The following table contains the calculated lattice parameter a and formation energy for 11 crystals with the cubic perovskite structure. All values were obtained with LAK in VASP 6.6.1.

\begin{tabular}{lrr}
\hline
crystal & a (Å) & formation energy (eV/atom) \\
\hline
SrZrO3 & 4.175 & -3.61 \\
LaFeO3 & 3.956 & -2.80 \\
CsPbF3 & 4.826 & -2.90 \\
CaZrO3 & 4.139 & -3.46 \\
KBiO3 & 4.235 & -1.26 \\
PbZrO3 & 4.193 & -2.81 \\
MgAgF3 & 3.913 & -2.97 \\
BaZrO3 & 4.240 & -3.67 \\
RbMgF3 & 4.049 & -3.66 \\
CsPbI3 & 6.414 & -1.33 \\
ZrCdO3 & 4.135 & -2.52 \\
\hline
\end{tabular}

The lattice parameter a and the formation energy did not show any consistent trend with respect to each other in this set.